Crystals that contain silicon: maximum atomic spin moment, density of states near the Fermi level and degree of spin polarisation near the Fermi level

Below are the maximum atomic spin moment, density of states near the Fermi level and degree of spin polarisation near the Fermi level of 8 crystals that contain silicon. All values were calculated with r2SCAN+rVV10 using VASP 6.6.1. All calculations start from structures relaxed with PBEsol.

```
crystal,max. spin moment of an atom (μB),DOS within 0.2 eV of the Fermi level (states/eV per atom),degree of spin polarisation (%)
CoRuSiGe (Pmn2_1),0.9,0.503,49
Co3Pd3Si2Ge (P-6),1.2,0.443,62
Co2Pd3Pt2Si (Pm),2.1,0.611,43
LaMnSi2 (Cmcm),2.2,0.308,3
TaMnSi (P-62m),2.4,0.842,55
CaMnSi (P4/nmm),2.5,0.648,47
Fe3Si (Fm-3m),2.6,0.677,29
NbMnSi (P-62m),2.7,0.857,36
```

Maximum atomic spin moment ranges from 0.9 μB for CoRuSiGe to 2.7 μB for NbMnSi. As a rule, a higher density of states near the Fermi level goes with a larger maximum atomic spin moment in this table, though not in every case. Not every pair follows this. For CoRuSiGe, the density of states near the Fermi level is higher than for LaMnSi2 (0.503 states/eV per atom against 0.308 states/eV per atom), but the maximum atomic spin moment is smaller (0.9 μB against 2.2 μB).